We calculated the volume per atom and density of 11 crystals of space group R-3 with PBE, running the calculations in VASP 6.6.1. The table gathers the results. The mean atomic mass was not calculated in the usual sense. You can get it from the formula alone.

```
crystal	mean atomic mass (u)	volume per atom (Å³)	density (g/cm³)
Sn	118.71	28.25	6.98
MoBr3	83.92	27.36	5.09
Sc	44.96	26.88	2.78
Zr	91.22	24.78	6.11
GaAsSe3	76.31	23.84	5.32
Hf7N	157.93	20.14	13.02
InB3	36.81	13.80	4.43
Cu	63.55	13.09	8.06
AlCu6	58.32	12.34	7.85
Al2O3	20.39	9.20	3.68
Be	9.01	8.77	1.71
```

In this table, mean atomic mass and volume per atom tend to move in the same direction, with a higher mean atomic mass in most cases pairing with a larger volume per atom. Hf7N and MoBr3 run against this tendency. Hf7N has the higher mean atomic mass of the two (157.93 u and 83.92 u), while its volume per atom is smaller (20.14 Å³ and 27.36 Å³).